Mean nearest-neighbour distance and density of crystals of three elements

The table below lists mean nearest-neighbour distance and density for 7 crystals of three elements, calculated with PBE in VASP.

```
crystal          mean nearest-neighbour distance (Å)  density (g/cm³)
Ga5Sb4P (Imm2)                                 2.572             5.14
ZrHfSi2 (Cmmm)                                 2.726             7.54
Ta2WC3 (I4/mmm)                                2.211            14.65
Hf3TiSi8 (C222)                                2.607             7.11
AlAgTe2 (R3m)                                  2.657             5.05
ZnCuSe2 (R3m)                                  2.424             5.36
SiGeO4 (Pnc2)                                  1.798             5.24
```

Knowing the density of a crystal here tells you little about its mean nearest-neighbour distance.